## Calculated shear modulus, band gap and mean nearest-neighbour distance for crystals that contain zirconium

The table lists the shear modulus, band gap and mean nearest-neighbour distance of 14 crystals that contain zirconium, all calculated with GFN1-xTB in tblite.

| crystal | structure | shear modulus (GPa) | band gap (eV) | mean nearest-neighbour distance (Å) |
|---|---|---|---|---|
| Zr2HfWS8 | C2/m | 12 | 0.000 | 2.4823 |
| Zr2AuSe4 | spinel | 16 | 0.000 | 2.6190 |
| Zr4CuAuSe8 | F-43m | 18 | 0.000 | 2.5754 |
| ZrWSe4 | P-6m2 | 20 | 0.000 | 2.5938 |
| LiZr4CuS8 | F-43m | 21 | 0.000 | 2.4142 |
| Zr2CuSe4 | spinel | 22 | 0.000 | 2.5400 |
| ZrTaW2S8 | Pmm2 | 24 | 0.000 | 2.4322 |
| ZrSe2 | P2_1/c | 26 | 0.564 | 2.6620 |
| ZrSe2 | Pca2_1 | 30 | 0.442 | 2.6598 |
| ZrWS4 | Pc | 31 | 0.000 | 2.4651 |
| ZrSe2 | Pa-3 | 36 | 0.174 | 2.6816 |
| ZrSi4GeN8 | P1 | 43 | 2.033 | 1.7754 |
| ZrSi4GeN8 | I-4 | 52 | 2.094 | 1.7797 |
| ZrSi3C4 | Amm2 | 69 | 1.216 | 1.9569 |

On the whole, the crystals with a higher shear modulus are also the ones with a larger band gap. Compare ZrWS4 and ZrSe2 (P2_1/c). The shear modulus of ZrWS4 is higher (31 GPa against 26 GPa), but its band gap is smaller (0.000 eV against 0.564 eV). Averaged over the 3 crystals that contain silicon, the shear modulus is 55 GPa, against 23 GPa for the rest. The highest shear modulus belongs to ZrSi3C4, at 69 GPa, and the lowest shear modulus to Zr2HfWS8, at 12 GPa.